### Volume per atom, minimum direct gap and density of crystals that contain zinc

Below are 9 crystals that contain zinc with their volume per atom, minimum direct gap and density. The values come from PBE+rVV10L calculations run in VASP. The mean atomic mass is taken from the formula of each crystal. It is not a result of the calculations.

| crystal | volume per atom (Å³) | mean atomic mass (u) | minimum direct gap (eV) | density (g/cm³) |
|---|---|---|---|---|
| SrZn2As2 (P-3m1) | 22.66 | 74 | 0.26 | 5.398 |
| SrZn2N2 (P-3m1) | 13.69 | 49 | 0.45 | 5.979 |
| ZnHF (half-Heusler) | 10.06 | 28 | 1.99 | 4.698 |
| Zn2TeSe (P3m1) | 26.09 | 84 | 0.43 | 5.368 |
| SrZn2P2 (P-3m1) | 20.57 | 56 | 0.87 | 4.526 |
| MgZnO2 (P-4m2) | 12.15 | 30 | 1.85 | 4.157 |
| Zn6Te3SeS2 (P31m) | 24.87 | 77 | 0.29 | 5.109 |
| ZnSiO3 (R-3) | 9.25 | 28 | 3.87 | 5.081 |
| Zn2IN (P3m1) | 20.17 | 68 | 0.15 | 5.592 |

There is a broad trend in the table. A larger minimum direct gap tends to go with a lower density, though not in every case. Compare SrZn2N2 with SrZn2As2. With 0.45 eV against 0.26 eV, SrZn2N2 has the larger minimum direct gap. Its density, however, is higher, at 5.979 g/cm³ against 5.398 g/cm³.

The density is highest for SrZn2N2, at 5.979 g/cm³, and lowest for MgZnO2, at 4.157 g/cm³. Down the group, the density does not move in one direction: SrZn2N2 5.979 g/cm³, SrZn2P2 4.526 g/cm³, SrZn2As2 5.398 g/cm³.